Crystals of space group Imm2 that contain oxygen compared by band gap and formation energy

We calculated the band gap and formation energy of 10 crystals of space group Imm2 that contain oxygen with PBEsol, running the calculations in Quantum ESPRESSO. The table gathers the results. Note the difference in origin: the mean atomic mass follows from the formula, not from the calculations.

| crystal | mean atomic mass (u) | band gap (eV) | formation energy (eV/atom) |
|---|---|---|---|
| Sr6GeSnO2 | 74.9 | 0.00 | -1.5319 |
| Sr6GeCO2 | 64.2 | 0.67 | -1.1078 |
| BaCaTi2O6 | 36.9 | 2.31 | -3.2069 |
| BaCaZr2O6 | 45.6 | 3.72 | -3.3624 |
| Ba3SrNi4O8 | 53.9 | 0.35 | -1.8809 |
| BaSrCrO3 | 54.2 | 0.00 | -2.3320 |
| BaCaHf2O6 | 63.0 | 4.16 | -3.4468 |
| AlInCu2O4 | 41.6 | 0.98 | -1.5944 |
| Ge3Pb5O8 | 86.4 | 0.76 | -1.1445 |
| HfSi2SnO8 | 40.1 | 2.87 | -2.5932 |

A crystal with a higher formation energy will, more often than not, have a smaller band gap. Not every pair follows this rule. Ge3Pb5O8 has a higher formation energy than BaSrCrO3 (-1.1445 eV/atom against -2.3320 eV/atom), yet its band gap is larger: 0.76 eV against 0.00 eV. Averaged over the 3 crystals that contain calcium, the formation energy is -3.3387 eV/atom, compared with -1.7407 eV/atom for the remaining crystals.